## Change in volume per atom and distance to the site's neighbours in point defects in crystals that contain arsenic, calculated values

Values of change in volume per atom and distance to the site's neighbours for 11 point defects in crystals that contain arsenic. They were calculated in UPET 0.3.1 with PET-MAD-S 1.6.

| crystal | crystal structure | defect | change in volume (%) | mean distance to neighbours (Å) |
|---|---|---|---|---|
| GaB2As3 | P3m1 | 25% Si | −0.504 | 2.3453 |
| Mg2AsI | P3m1 | Li-doped, −0.75% biaxial strain in the (0001) plane, cell of 36 atoms | −0.313 | 2.4713 |
| In6Sb5As | P3m1 | 6.67% Sn | 0.027 | 2.7660 |
| Cu3AsSe4 | I-42m | Mo-doped, cell of 32 atoms | −0.052 | 2.3786 |
| BaPd2As2 | P4/mmm | 12.5% Sb | 1.873 | 2.7741 |
| AlInAsP | Pmm2 | Zn-doped, cell of 24 atoms | −0.205 | 2.4130 |
| Ga5AsP4 | R3m | Mg-doped, cell of 30 atoms | 1.470 | 2.4813 |
| Nb2AsP | Imm2 | 20% Ge | 0.028 | 2.6140 |
| Ga4Sb3As | R3m | 6.25% Si | −0.117 | 2.6151 |
| Al3Ga4As7 | Cm | Si-doped, cell of 28 atoms | −0.409 | 2.4029 |
| Ga3AlAs4 | Amm2 | 25% Si | −0.521 | 2.4233 |

The change in volume per atom follows the distance to the site's neighbours in most cases. A larger distance to the site's neighbours tends to mean a larger change in volume per atom. Li-doped Mg2AsI goes against this: its distance to the site's neighbours is larger than that of Mo-doped Cu3AsSe4 (2.4713 Å against 2.3786 Å), yet its change in volume per atom is smaller (−0.313 % against −0.052 %). For In6Sb5As with 6.67% Sn and BaPd2As2 with 12.5% Sb, the distance to the site's neighbours is close (2.7660 Å, 2.7741 Å). The change in volume per atom is 0.027 % for In6Sb5As with 6.67% Sn and 1.873 % for BaPd2As2 with 12.5% Sb.